## Worked example: maximum shift of a host atom and density of states near the Fermi level of point defects in crystals that contain hafnium

We begin with a table of 11 point defects in crystals that contain hafnium, giving the maximum shift of a host atom and density of states near the Fermi level of each as calculated with PBE+D3(BJ) in the program VASP.

```
crystal,crystal structure,defect,max. shift of a host atom (Å),DOS within 0.4 eV of the Fermi level (states/eV per atom)
ZrHfNbS6,P3m1,"Nb-on-Hf antisite, cell of 36 atoms",0.0,0.3
Hf2TeSe3,P3m1,"Se-on-Te antisite, cell of 24 atoms",0.0,0.2
Hf2Te2SeS,P3m1,"S vacancy, cell of 23 atoms",0.1,0.4
Hf4Te5Se3,P3m1,"Te-on-Se antisite (site 3 of 3), cell of 36 atoms",0.1,0.3
HfTiSe3S,P3m1,"Ti interstitial, cell of 25 atoms",0.1,0.4
HfTi4Se10,P-3m1,"Ti vacancy (site 1 of 2), cell of 44 atoms",0.1,0.4
HfTiPtSe6,P3m1,"Pt-on-Ti antisite, cell of 36 atoms",0.2,0.2
HfSnTe3S,Pm,"Te vacancy (site 3 of 3), cell of 23 atoms",0.3,0.3
Hf2TeSe2S,P3m1,"Hf vacancy (next to 3 S and 3 Se), cell of 23 atoms",0.6,0.3
Hf3Ti2Te4Se6,P3m1,"Hf vacancy (site 3 of 3), cell of 44 atoms",0.7,0.3
HfTe2,CdI2 type,"O interstitial, cell of 28 atoms",0.8,0.2
```

Taking the 7 crystals that contain tellurium on their own, we find a mean maximum shift of a host atom of 0.4 Å. For the remainder the mean is 0.1 Å. Knowing the density of states near the Fermi level of a crystal in this table tells us little about its maximum shift of a host atom.